Volume per atom and minimum direct gap of crystals with the cubic perovskite structure

Below are 14 crystals with the cubic perovskite structure. The columns give their volume per atom and minimum direct gap. These values come from HSE06 calculations in VASP.

<table>
<tr><th>crystal</th><th>volume per atom (Å³)</th><th>minimum direct gap (eV)</th></tr>
<tr><td>TlPbBr3</td><td>41.357</td><td>2.25</td></tr>
<tr><td>KCdF3</td><td>17.365</td><td>6.85</td></tr>
<tr><td>CsPbBr3</td><td>42.389</td><td>2.31</td></tr>
<tr><td>TaAgO3</td><td>12.401</td><td>3.69</td></tr>
<tr><td>LuGaO3</td><td>10.787</td><td>5.42</td></tr>
<tr><td>LaGaO3</td><td>11.622</td><td>5.02</td></tr>
<tr><td>LaYO3</td><td>15.670</td><td>3.47</td></tr>
<tr><td>SiPbO3</td><td>10.142</td><td>4.28</td></tr>
<tr><td>RbCdF3</td><td>17.707</td><td>6.78</td></tr>
<tr><td>NaCdF3</td><td>16.942</td><td>6.47</td></tr>
<tr><td>MgSnO3</td><td>12.563</td><td>3.67</td></tr>
<tr><td>BaTiO3</td><td>12.597</td><td>3.33</td></tr>
<tr><td>KMgF3</td><td>12.823</td><td>9.76</td></tr>
<tr><td>LiTaO3</td><td>12.083</td><td>4.58</td></tr>
</table>

CsPbBr3 has the largest volume per atom in the table, at 42.389 Å³. SiPbO3 has the smallest, at 10.142 Å³. In this table, the minimum direct gap and the volume per atom show no clear relation. In the series NaCdF3 16.942 Å³, KCdF3 17.365 Å³, RbCdF3 17.707 Å³, one element moves down its group. The volume per atom increases every time. Consider the 3 crystals that contain lead. On average their volume per atom is 31.296 Å³. The other crystals average 13.869 Å³.